Calculated minimum direct gap, electron affinity, mean nearest-neighbour distance and ionisation energy across films with (11-20) faces

The table below collects the calculated minimum direct gap, electron affinity, mean nearest-neighbour distance and ionisation energy of 10 films with (11-20) faces, obtained with PBEsol in VASP.

| crystal | crystal structure | film | minimum direct gap (eV) | electron affinity (eV) | mean nearest-neighbour distance (Å) | ionisation energy (eV) |
|---|---|---|---|---|---|---|
| Ba2PCl(11-20) | R-3m | 4.6 Å | 1.36 | 1.617 | 2.946 | 2.978 |
| LaYS3(11-20) | P3m1 | 9.0 Å | 2.27 | 2.724 | 2.663 | 4.885 |
| AlCuTe2(11-20) | R-3m | 4.0 Å | 1.85 | 3.453 | 2.465 | 5.239 |
| GaP(11-20) | wurtzite | 3.8 Å | 1.95 | 3.892 | 2.281 | 5.804 |
| AlInP2(11-20) | P3m1 | 8.0 Å | 1.86 | 3.910 | 2.384 | 5.599 |
| TaSiC2(11-20) | P3m1 | 6.4 Å | 0.25 | 4.087 | 1.890 | 4.233 |
| GaInSbP(11-20) | R3m | 6.4 Å | 0.53 | 4.665 | 2.463 | 4.899 |
| PbSbAsO6(11-20) | P312 | 10.3 Å | 2.48 | 4.706 | 1.912 | 7.185 |
| AlInO3(11-20) | R3c | 10.3 Å | 1.83 | 4.817 | 1.913 | 6.646 |
| Al3AsP2(11-20) | P3m1 | 5.9 Å | 0.39 | 5.213 | 2.360 | 5.499 |

At the top of the range in electron affinity stands Al3AsP2(11-20) with 5.213 eV, while Ba2PCl(11-20), with 1.617 eV, sits at the bottom. In general, a larger mean nearest-neighbour distance goes with a smaller electron affinity, though not in every case. Against this tendency, Al3AsP2(11-20) has a larger mean nearest-neighbour distance than TaSiC2(11-20) (2.360 Å against 1.890 Å) but a larger electron affinity (5.213 eV against 4.087 eV). In the comparison of GaInSbP(11-20) with GaP(11-20), the tendency is also broken. Here GaInSbP(11-20) shows the larger mean nearest-neighbour distance, 2.463 Å as opposed to 2.281 Å, but an electron affinity of 4.665 eV that is larger than the 3.892 eV of GaP(11-20).